Crystals of space group I-4m2, with effective electron mass and minimum direct gap

This table holds calculated effective electron mass and minimum direct gap for 7 crystals of space group I-4m2. The method is r2SCAN, and the program is GPAW. The geometries come from an earlier relaxation with PBEsol, not from the method used for the values. Mean atomic mass comes straight from the formula, not from the calculations.

```
crystal   mean atomic mass (u)  electron mass (mₑ)  minimum direct gap (eV)
Al2InP3                   43.6               0.331                      2.1
AlGa2Sb3                  88.6               0.060                      0.8
Ga2InP3                   57.9               0.150                      1.7
LaAlS3                    52.4               0.458                      0.9
ZrGeO4                    38.0               0.606                      3.9
Sc2AlN3                   26.5               0.682                      2.8
AlB2PN2                   17.9               0.348                      1.5
```

The effective electron mass ranges from 0.060 mₑ for AlGa2Sb3 up to 0.682 mₑ for Sc2AlN3. Crystals with a higher mean atomic mass mostly have a smaller effective electron mass. ZrGeO4 and AlB2PN2 go against this. ZrGeO4 has the higher mean atomic mass, 38.0 u to 17.9 u, while its effective electron mass of 0.606 mₑ is larger than the 0.348 mₑ of AlB2PN2.